# Calculated surface energy and band gap of films that contain aluminium

The table lists surface energy and band gap for 8 films that contain aluminium. All values were obtained from r2SCAN calculations in GPAW.

| crystal | crystal structure | film | surface energy (J/m²) | band gap (eV) |
|---|---|---|---|---|
| AlN(110) | zinc blende | 6.2 Å | 2.48 | 3.01 |
| AlBN2(11-20) | R3m | 4.3 Å | 1.78 | 1.65 |
| Al4SbAs3(010) | Cm | 10.3 Å | 0.76 | 1.03 |
| Al2GaBi3(010) | Imm2 | 20.2 Å | 0.50 | 0.28 |
| Ti2AlCu(001) | P2_1/m | 22.5 Å | 2.55 | 0.00 |
| AlRu(110) | CsCl type | 16.8 Å | 2.43 | 0.00 |
| Al3NiCu(11-20) | P-3m1 | 8.1 Å | 1.50 | 0.00 |
| Al3CuRu2(110) | P4/mmm | 8.6 Å | 2.01 | 0.00 |

On average, band gap is 0.00 eV for the 3 crystals that contain copper and 1.19 eV for the rest. The tabulated values show no consistent link between surface energy and band gap.